**Table of lattice parameter a, formation energy and maximum atomic spin moment for crystals of space group Pmn2_1**

The 10 crystals of space group Pmn2_1 in this table are compared by lattice parameter a, formation energy and maximum atomic spin moment. The calculations used PBEsol and were run in Quantum ESPRESSO 7.5. The mean atomic masses are determined by the formulas, not by the calculations.

| crystal | a (Å) | formation energy (eV/atom) | mean atomic mass (u) | max. spin moment of an atom (μB) |
|---|---|---|---|---|
| Mn2CoNiP2 | 3.41 | -0.686 | 48 | 2.4 |
| TiRuO4 | 3.01 | -2.091 | 35 | 0.0 |
| VSnO4 | 3.05 | -1.971 | 39 | 0.8 |
| Mn2AsP | 3.23 | -0.510 | 54 | 1.5 |
| FeHO2 | 2.77 | -1.239 | 22 | 0.8 |
| MnFeNi2P2 | 3.47 | -0.591 | 48 | 1.8 |
| CoRuSiGe | 2.98 | -0.405 | 65 | 0.5 |
| FeCo2WP2 | 3.61 | -0.552 | 70 | 1.8 |
| VWO4 | 2.79 | -2.101 | 50 | 1.1 |
| MnCoB2 | 3.01 | -0.470 | 34 | 1.6 |

Of the crystals listed, Mn2CoNiP2 has the largest maximum atomic spin moment, 2.4 μB, and TiRuO4 has the smallest, 0.0 μB. With some exceptions, the crystals with larger lattice parameters a are also those with larger maximum atomic spin moments. Compare TiRuO4 (lattice parameter a 3.01 Å, maximum atomic spin moment 0.0 μB) with FeHO2 (lattice parameter a 2.77 Å, maximum atomic spin moment 0.8 μB). The lattice parameter a is larger for TiRuO4, but the maximum atomic spin moment is smaller, contrary to the tendency. CoRuSiGe and MnCoB2 have nearly the same lattice parameter a (2.98 Å and 3.01 Å) but clearly different maximum atomic spin moments (0.5 μB and 1.6 μB). The mean maximum atomic spin moment is 1.9 μB for the 4 crystals that contain phosphorus and 0.8 μB for all others.

Such calculations leave open whether all these crystals can be made. Several of them exist only on paper.